# Calculated density of states near the Fermi level, density and volume per atom of crystals of two elements

The table below lists the density of states near the Fermi level, density and volume per atom of 6 crystals of two elements, all calculated with PBEsol in Quantum ESPRESSO 7.5.

```
crystal  structure  DOS within 0.2 eV of the Fermi level (states/eV per atom)  density (g/cm³)  volume per atom (Å³)
NbO2      I4_1/amd                                                       0.25              5.9                 11.64
NiRe3     P6_3/mmc                                                       0.39             19.1                 13.43
NbS      NiAs type                                                       0.65              6.9                 15.10
ZrAl          Cmcm                                                       0.77              5.1                 19.18
TiCu          P3m1                                                       0.94              6.6                 13.93
ZrTi5        P-6m2                                                       1.01              5.2                 17.66
```

The volume per atom and the density of states near the Fermi level broadly rise together. Where the volume per atom is larger, the density of states near the Fermi level is usually higher too. A counterexample is provided by NbS, whose volume per atom of 15.10 Å³ is larger than the 13.93 Å³ of TiCu, while its density of states near the Fermi level of 0.65 states/eV per atom is lower than that of TiCu, which is 0.94 states/eV per atom. The volume per atom ranges from 11.64 Å³ for NbO2 to 19.18 Å³ for ZrAl.